## Calculated Young's modulus, Debye temperature, volume per atom and Poisson's ratio of crystals of 5 elements

This table reports calculated Young's modulus, Debye temperature, volume per atom and Poisson's ratio for 12 crystals of 5 elements. The calculations were made with SevenNet-0 in SevenNet 0.13.0.

| crystal | structure | Young's modulus (GPa) | elastic Debye temperature (K) | volume per atom (Å³) | Poisson's ratio |
|---|---|---|---|---|---|
| Al3In3Sb2As3P | P31m | 51.8 | 226.5 | 28.034 | 0.34 |
| Al3GaSbAs2P | Pm | 72.1 | 305.7 | 24.096 | 0.31 |
| MgCu2SiSe2S2 | Fmm2 | 54.6 | 272.6 | 20.642 | 0.36 |
| Li3AlGa2S5O | Cm | 71.3 | 391.0 | 15.870 | 0.28 |
| Ta2Nb2WMoP6 | Amm2 | 187.2 | 372.2 | 15.449 | 0.34 |
| BaCaTi4Pb2O12 | Amm2 | 98.3 | 359.0 | 13.918 | 0.23 |
| BaSrHfTiO6 | Amm2 | 186.1 | 462.9 | 13.873 | 0.26 |
| YAl2Ga2InN6 | Cm | 160.6 | 489.8 | 13.162 | 0.32 |
| KNaNbSbO6 | F-43m | 248.9 | 643.7 | 12.954 | 0.24 |
| ScAlGa4In2O12 | P1 | 152.5 | 478.7 | 11.957 | 0.32 |
| K2Li8TaNbO10 | P1 | 96.5 | 470.8 | 11.402 | 0.25 |
| Mg2Zn2SiGeO8 | Imm2 | 208.7 | 631.3 | 10.217 | 0.30 |

A higher Debye temperature usually goes with a smaller volume per atom in this table. The tendency does not hold for Li3AlGa2S5O and BaCaTi4Pb2O12. The Debye temperature is 391.0 K for Li3AlGa2S5O and 359.0 K for BaCaTi4Pb2O12, so it is higher for Li3AlGa2S5O, whereas the volume per atom of Li3AlGa2S5O (15.870 Å³) is larger than that of BaCaTi4Pb2O12 (13.918 Å³).

YAl2Ga2InN6 and K2Li8TaNbO10 also depart from the tendency. Although the Debye temperature of YAl2Ga2InN6 is higher, at 489.8 K compared with 470.8 K for K2Li8TaNbO10, its volume per atom (13.162 Å³) is larger than that of K2Li8TaNbO10 (11.402 Å³). Averaged over the 3 crystals that contain phosphorus, the volume per atom is 22.526 Å³. For the rest of the table, the mean is 13.777 Å³. At 28.034 Å³, the volume per atom of Al3In3Sb2As3P is the largest in the set. The smallest volume per atom belongs to Mg2Zn2SiGeO8, with 10.217 Å³.